For 10 films with (11-20) faces, the table lists ionisation energy, band gap and surface energy as calculated at the PBEsol level in Quantum ESPRESSO.

| crystal | crystal structure | film | ionisation energy (eV) | band gap (eV) | surface energy (J/m²) |
|---|---|---|---|---|---|
| CaSb2O6(11-20) | P-31m | 10.5 Å | 7.21 | 1.853 | 1.351 |
| MgZnCd2S4(11-20) | P3m1 | 4.0 Å | 6.34 | 2.772 | 0.382 |
| Cd2SeS(11-20) | P3m1 | 6.3 Å | 5.94 | 1.860 | 0.361 |
| BaHfS3(11-20) | P3m1 | 4.4 Å | 5.42 | 2.789 | 0.234 |
| ZnCd4Te4Se(11-20) | R3m | 8.9 Å | 5.34 | 1.389 | 0.260 |
| AlGa2In2As5(11-20) | R3m | 6.2 Å | 5.05 | 0.275 | 0.643 |
| In2SbAs(11-20) | P3m1 | 6.7 Å | 5.01 | 0.689 | 0.425 |
| Ga5Sb3As2(11-20) | R3m | 4.2 Å | 4.98 | 1.104 | 0.461 |
| GaAlN2(11-20) | R-3m | 7.3 Å | 4.58 | 0.000 | 2.691 |
| GeSnTeSe(11-20) | R3m | 6.3 Å | 4.53 | 0.303 | 0.443 |

At the top end of surface energy is GaAlN2(11-20) with 2.691 J/m². At the bottom end is BaHfS3(11-20) with 0.234 J/m². I see a general tendency for the band gap to decrease as the surface energy increases. The tendency does not hold for CaSb2O6(11-20) and In2SbAs(11-20). Although CaSb2O6(11-20) has the higher surface energy, 1.351 J/m² compared with 0.425 J/m², its band gap of 1.853 eV is larger than the 0.689 eV of In2SbAs(11-20). I see the same kind of exception when comparing MgZnCd2S4(11-20) with ZnCd4Te4Se(11-20). The surface energy of MgZnCd2S4(11-20) is higher, 0.382 J/m² against 0.260 J/m², yet the band gap of MgZnCd2S4(11-20) is larger, 2.772 eV against 1.389 eV for ZnCd4Te4Se(11-20). Averaged over the 3 crystals that contain gallium, the surface energy is 1.265 J/m². For the rest it is 0.494 J/m².